# Calculated volume per atom and density of crystals that contain oxygen

Here are the volume per atom and density I calculated for 12 crystals that contain oxygen, using RPBE as implemented in the unnamed code. Unlike the other columns, the mean atomic mass was not calculated but simply taken from the formula.

| crystal | structure | volume per atom (Å³) | density (g/cm³) | mean atomic mass (u) |
|---|---|---|---|---|
| EuO | rock salt | 16.90 | 8.3 | 83.98 |
| PbO2 | fluorite | 13.59 | 9.7 | 79.73 |
| Ag2O | Pn-3m | 19.57 | 6.6 | 77.25 |
| HfO2 | P4_2/nmc | 11.73 | 9.9 | 70.16 |
| La2O3 | P-3m1 | 17.12 | 6.3 | 65.16 |
| SnO2 | Pa-3 | 11.78 | 7.1 | 50.24 |
| SnO2 | fluorite | 11.60 | 7.2 | 50.24 |
| Cu2O | Pn-3m | 13.76 | 5.8 | 47.70 |
| BaTiO3 | P4mm | 14.12 | 5.5 | 46.64 |
| FeO | rock salt | 10.31 | 5.8 | 35.92 |
| MnO | rock salt | 11.56 | 5.1 | 35.47 |
| SiO2 | rutile | 8.22 | 4.0 | 20.03 |

No crystal in the table has a density above that of HfO2, which is 9.9 g/cm³, or below that of SiO2, which is 4.0 g/cm³. The density follows the mean atomic mass fairly well, in the sense that crystals whose mean atomic mass is higher mostly have a higher density too. An example that does not follow the pattern is EuO, whose mean atomic mass of 83.98 u exceeds the 70.16 u of HfO2, while the density of EuO (8.3 g/cm³) is lower than that of HfO2 (9.9 g/cm³). Density is the mean atomic mass divided by the volume per atom, so the heavier atoms of EuO are outweighed by the room they take up, 16.90 Å³ per atom against 11.73 Å³ for HfO2. That is why EuO ends up the less dense of the two. Since RPBE usually gives volumes slightly larger than measured, the densities it gives are slightly too low.